Calculated maximum zone-centre phonon frequency without LO shift and mean nearest-neighbour distance of crystals that contain hafnium

Listed below are 17 crystals that contain hafnium together with their maximum zone-centre phonon frequency without LO shift and mean nearest-neighbour distance, as calculated with PET-MAD-S 1.6 in UPET. It should be kept in mind that the mean atomic mass follows from the formula alone and is not a computed result. These results say nothing about whether the crystals can all be made. Some of them exist only on paper.

```
crystal       structure  max. phonon at Γ, no LO shift (cm⁻¹)  mean atomic mass (u)  mean nearest-neighbour distance (Å)
ZrHfW2Mo2          Imm2                                286.95                   138                                2.829
HfTiIr4           F-43m                                294.19                   166                                2.727
HfZn2       cubic Laves                                279.43                   103                                2.714
HfPdGe           P4/nmm                                226.57                   119                                2.609
SrHfAs6              Cm                                258.39                    89                                2.577
HfNb3Si4             Pm                                453.90                    71                                2.503
Hf5Ge2SnC2          R3m                                696.94                   118                                2.375
Hf3TaC4          P4/mmm                                628.03                    96                                2.273
ZrHfSi2S8          P422                                494.23                    49                                2.255
ZrHf2Ti2N5       I4/mmm                                592.22                    61                                2.188
HfTaVC3            C2/c                                716.54                    74                                2.154
ScHfB2           Pmc2_1                                650.88                    61                                2.153
Hf2SnN4            Imma                                821.83                    76                                2.102
HfNF                P-1                                891.02                    70                                2.057
HfTiPb2O6          Pmm2                                714.01                    74                                2.036
HfSi4C5            P3m1                                895.47                    35                                1.913
Hf3Si2GeN8           Pm                                981.22                    55                                1.846
```

Of the crystals in the table, Hf3Si2GeN8 has the highest maximum zone-centre phonon frequency without LO shift, at 981.22 cm⁻¹, and HfPdGe the lowest, at 226.57 cm⁻¹. Crystals with a larger mean nearest-neighbour distance mostly show a lower maximum zone-centre phonon frequency without LO shift, even if a few do not follow this pattern.

One exception is ZrHfW2Mo2: its mean nearest-neighbour distance of 2.829 Å is larger than that of HfPdGe (2.609 Å), but its maximum zone-centre phonon frequency without LO shift, 286.95 cm⁻¹, is higher than the 226.57 cm⁻¹ of HfPdGe. For the 4 crystals that contain nitrogen, the maximum zone-centre phonon frequency without LO shift averages 821.57 cm⁻¹. The other crystals in the table average 507.35 cm⁻¹.